We calculate the bulk modulus and volume per atom of 14 crystals that contain cadmium with Stillinger-Weber, using LAMMPS 22 Jul 2025, and collect the results in the table below.

```
crystal             bulk modulus (GPa)  volume per atom (Å³)
Zn2CdHgTe4 (I-4)                 47.55                  31.0
Cd4Te2SeS (P-42m)                48.29                  29.9
Cd10Te3Se5S2 (Pm)                50.76                  28.9
Cd4TeSe2S (P3m1)                 50.91                  28.4
ZnCd7Te4S4 (R3m)                 52.76                  28.2
Cd4TeSeS2 (Cm)                   53.67                  27.7
Cd3HgTeSeS2 (Amm2)               53.99                  27.7
Zn2CdTe2Se (P3m1)                55.38                  28.0
Cd3SeS2 (P3m1)                   58.47                  25.8
ZnCd4Se3S2 (Cm)                  60.87                  25.4
ZnCd3Se2S2 (Pmm2)                62.85                  24.9
CdHg4S5 (P3m1)                   67.00                  25.1
ZnCd2S3 (I-4m2)                  69.09                  23.0
Zn5CdSe3S3 (P3m1)                74.21                  22.2
```

In most cases, a higher bulk modulus goes together with a smaller volume per atom. Compare Zn2CdTe2Se with Cd4TeSeS2: Zn2CdTe2Se has the higher bulk modulus, 55.38 GPa against 53.67 GPa, while its volume per atom of 28.0 Å³ is larger than the 27.7 Å³ of Cd4TeSeS2. Of all crystals in the table, Zn5CdSe3S3 has the highest bulk modulus (74.21 GPa) and Zn2CdHgTe4 the lowest (47.55 GPa). The 8 crystals that contain tellurium have a mean bulk modulus of 51.66 GPa, the others one of 65.41 GPa.